**Minimum direct gaps in a set of crystals that contain nitrogen**

The table covers 12 crystals that contain nitrogen. Its columns give the minimum direct gaps, computed with r2SCAN0 in VASP. Before these calculations, each crystal structure had been relaxed with PBE. Bear in mind that the mean atomic mass is not a computed value. The formula fixes it.

```
crystal    structure  mean atomic mass (u)  minimum direct gap (eV)
CaMgHN        I4_1md                  19.8                     3.79
ScAlN2         P-6m2                  25.0                     3.87
Si2GeN4        I-42d                  26.4                     5.78
Al2GaN3         P3m1                  27.6                     5.34
ZrSi2N4        I-42d                  29.1                     5.47
ScN         P6_3/mmc                  29.5                     3.33
Al2GaP2N        P3m1                  33.3                     1.09
Sc2AlInN4       Cmmm                  36.0                     3.11
Sc2AlInN4       P2/m                  36.0                     3.75
Sc2AlInN4       Pmmm                  36.0                     3.03
LaSc2AlN4       P2/m                  39.0                     2.28
InAlN2         P-6m2                  42.5                     3.19
```

The minimum direct gap ranges from 1.09 eV for Al2GaP2N to 5.78 eV for Si2GeN4. Compare the minimum direct gap with the mean atomic mass. In most cases the crystal whose minimum direct gap is larger has the lower mean atomic mass. Compare InAlN2 and Al2GaP2N. InAlN2 has the larger minimum direct gap, 3.19 eV against 1.09 eV. But its mean atomic mass, 42.5 u, is higher than the 33.3 u of Al2GaP2N.